Density, minimum direct gap and mean nearest-neighbour distance of crystals of space group P6_3

For 8 crystals of space group P6_3, I computed the density, minimum direct gap and mean nearest-neighbour distance with Quantum ESPRESSO at the PBEsol level, and the results are collected in the following table. I obtained the mean atomic mass from the formula, not from the calculations.

```
crystal  density (g/cm³)  minimum direct gap (eV)  mean atomic mass (u)  mean nearest-neighbour distance (Å)
CuIO3                5.6                      1.3                    48                                 1.88
AgIO3                5.8                      2.1                    57                                 1.96
SnSiO4               3.0                      3.1                    35                                 1.67
LiNbO3               5.0                      3.3                    30                                 1.93
YH3O3                4.0                      4.0                    20                                 1.18
SiGeO4               2.8                      4.4                    27                                 1.64
KAlSiO4              2.6                      4.6                    23                                 1.83
SiCO4                2.5                      6.2                    17                                 1.41
```

The density ranges from 2.5 g/cm³ for SiCO4 to 5.8 g/cm³ for AgIO3. As a tendency, the density and the minimum direct gap run in opposite directions: the crystals whose density is higher mostly have a minimum direct gap that is smaller.

Compared with CuIO3, AgIO3 has a higher density, 5.8 g/cm³ against 5.6 g/cm³. Its minimum direct gap, however, is larger: 2.1 eV for AgIO3 and 1.3 eV for CuIO3. The 4 crystals that contain silicon have a mean density of 2.7 g/cm³, and the others one of 5.1 g/cm³.